Formation energy and volume per atom of crystals that contain silicon

Using SevenNet, the formation energy and volume per atom were calculated at the SevenNet-l3i5 level for 11 crystals that contain silicon, and the values are summarised in the following table. The mean atomic mass given in the table is derived from the composition alone and is not a result of the calculations.

```
crystal             mean atomic mass (u)  formation energy (eV/atom)  volume per atom (Å³)
Li2Si2O5 (Ccc2)                     16.7                      -2.628                 11.75
ZrSi3O8 (Fmm2)                      25.3                      -2.860                 21.01
Mg4SiSnO8 (F-43m)                   26.6                      -2.462                 10.74
Zn2SiO4 (I4/mmm)                    31.8                      -1.588                  9.51
Ti2VSi6 (Fmmm)                      35.0                      -0.419                 13.69
CoNi3Si8 (Pm-3m)                    38.3                      -0.398                 13.16
Cr6AlSi (Pm-3)                      45.9                      -0.297                 11.83
SrEuSi4 (I-4m2)                     58.7                      -0.438                 21.90
SiSn (zinc blende)                  73.4                       0.156                 27.94
CrSiPb (C2)                         95.8                       0.266                 18.80
IrSi (Pnma)                        110.2                      -0.697                 14.32
```

The formation energy and the mean atomic mass broadly increase together across the table. Cr6AlSi and IrSi depart from this pattern: with -0.297 eV/atom against -0.697 eV/atom, Cr6AlSi has the higher formation energy, yet its mean atomic mass of 45.9 u is lower than the 110.2 u found for IrSi. Averaged over the 4 crystals that contain oxygen, the formation energy is -2.385 eV/atom. For the other crystals the mean is -0.261 eV/atom.